# Calculated formation energy, transverse speed of sound, mean nearest-neighbour distance and shear modulus of crystals of 5 elements

The following table reports calculated formation energy, transverse speed of sound, mean nearest-neighbour distance and shear modulus for 6 crystals of 5 elements. The calculations were made with PET-OMat-S, and UPET 0.3.1 was used throughout.

```
crystal	formation energy (eV/atom)	transverse speed of sound (km/s)	mean nearest-neighbour distance (Å)	shear modulus (GPa)
Sr2CaMgCu4Sb4 (C2/m)	-0.54	2.062	2.7907	24
Al2Ga3InAs5P (Cm)	-0.37	2.870	2.4668	37
Mg3ZnBe2Cd2S8 (P2)	-1.02	2.886	2.3102	26
Li5MoAsPN (Pmmm)	-0.52	3.926	2.1784	55
Al3Ga2In3P3N5 (Cm)	-0.32	3.400	2.0802	54
Mg4HfSi2SnN8 (P1)	-1.04	4.058	1.8789	77
```

The transverse speed of sound ranges from 2.062 km/s for Sr2CaMgCu4Sb4 to 4.058 km/s for Mg4HfSi2SnN8. Taken as a whole, the table shows a higher transverse speed of sound for crystals whose shear modulus is higher. An exception is found in Al2Ga3InAs5P and Mg3ZnBe2Cd2S8. The shear modulus of Al2Ga3InAs5P is higher (37 GPa against 26 GPa), but its transverse speed of sound, at 2.870 km/s, is lower than that of Mg3ZnBe2Cd2S8, at 2.886 km/s. A mean transverse speed of sound of 3.795 km/s is found for the 3 crystals that contain nitrogen, and one of 2.606 km/s for all other crystals in the table.